Here are 9 crystals of four elements with their effective hole mass and formation energy. The values come from r2SCAN calculations run in GPAW 26.7.0.

| crystal | hole mass (mₑ) | formation energy (eV/atom) |
|---|---|---|
| Cd5PbSe3S3 (P3m1) | 0.5 | -0.7163 |
| Ti2SnPbO6 (P4/mmm) | 0.4 | -2.4130 |
| NaLaSi2O6 (P4/mmm) | 1.2 | -2.8787 |
| GaBiTeS2 (Imm2) | 1.3 | -0.3665 |
| KCa4AsO3 (P-6m2) | 2.3 | -2.0876 |
| YSc2In2N5 (Cmcm) | 0.6 | -1.1748 |
| Mn2CdSe2S (Imm2) | 0.3 | -0.8734 |
| TiAl2PbO6 (R32) | 1.7 | -2.5514 |
| MnCu2GeS4 (Pmn2_1) | 0.5 | -0.6124 |

Of all the crystals here, Mn2CdSe2S has the smallest effective hole mass, 0.3 mₑ, and KCa4AsO3 the largest, 2.3 mₑ. Sorting by effective hole mass tells little about formation energy. The two look unrelated in this set. Mean effective hole mass: 1.4 mₑ for the 4 crystals that contain oxygen, 0.6 mₑ for all others.

One caveat: these calculations say nothing about whether every crystal here can be made, and some are known only on paper.